This entry collects outward shift of the neighbours and density of states near the Fermi level for 8 point defects in crystals that contain molybdenum. The values come from PBE calculations carried out in VASP 6.6.1.

| crystal | crystal structure | defect | mean outward shift of neighbours (Å) | DOS within 0.4 eV of the Fermi level (states/eV per atom) |
|---|---|---|---|---|
| W3MoSi8 | Immm | Si vacancy (site 2 of 3), cell of 35 atoms | -0.034 | 0.3 |
| W3Mo5 | Pmmm | Mo vacancy (site 1 of 4), cell of 31 atoms | -0.017 | 0.6 |
| NbMoN2 | P6_3/mmc | Nb-on-Mo antisite, cell of 32 atoms | 0.012 | 0.3 |
| VMoN2 | P-3m1 | V-on-Mo antisite, cell of 36 atoms | -0.036 | 0.5 |
| TaMoCN | P3m1 | N vacancy, cell of 35 atoms | 0.061 | 0.4 |
| Ti4AlMo2Sn | R-3m | Sn-on-Mo antisite, cell of 32 atoms | 0.063 | 0.7 |
| TiMoC2 | R-3m | Ti-on-Mo antisite, cell of 28 atoms | -0.017 | 0.4 |
| W2MoC3 | P-6m2 | W-on-Mo antisite, cell of 24 atoms | -0.003 | 0.2 |

In this table there is no clear relation between the density of states near the Fermi level and the outward shift of the neighbours. The 3 crystals that contain tungsten have a mean outward shift of the neighbours of -0.018 Å. For the remainder the mean is 0.017 Å.